We ran LDA in Quantum ESPRESSO 7.5 on 7 crystals of 5 elements. What came out is the effective electron mass and band gap you see in the table. The geometries here were relaxed with PBE first. These calculations used them as they were. The mean atomic mass is just the formula, worked out. No calculation needed.

```
crystal        structure  electron mass (mₑ)  mean atomic mass (u)  band gap (eV)
Li4Cd2SiGeO8          C2               0.440                  30.1            2.5
ScInSiGeO7            P1               0.431                  33.9            3.0
ZrSi2GeSn2N8          Pm               0.307                  40.7            1.3
ZrHfSiGeO8           I-4               1.541                  41.5            4.0
Si2GePbN4O2           P1               0.589                  42.4            1.5
NaLi2TiCuSe4       P-42m               1.161                  51.6            1.5
Al3In3SbAs3P2       P31m               0.041                  69.5            0.4
```

Which crystal has the largest band gap? That's ZrHfSiGeO8, at 4.0 eV. The smallest belongs to Al3In3SbAs3P2, at 0.4 eV. Put the effective electron mass next to the band gap. Mostly, when one goes up, so does the other. But look at NaLi2TiCuSe4 and ScInSiGeO7. NaLi2TiCuSe4 has the larger effective electron mass, 1.161 mₑ against 0.431 mₑ. Yet its band gap is smaller: 1.5 eV against 3.0 eV. Average the band gap over the 4 crystals that contain oxygen. You get 2.8 eV. Over the rest, 1.1 eV.

Measured band gaps are usually larger than those from LDA.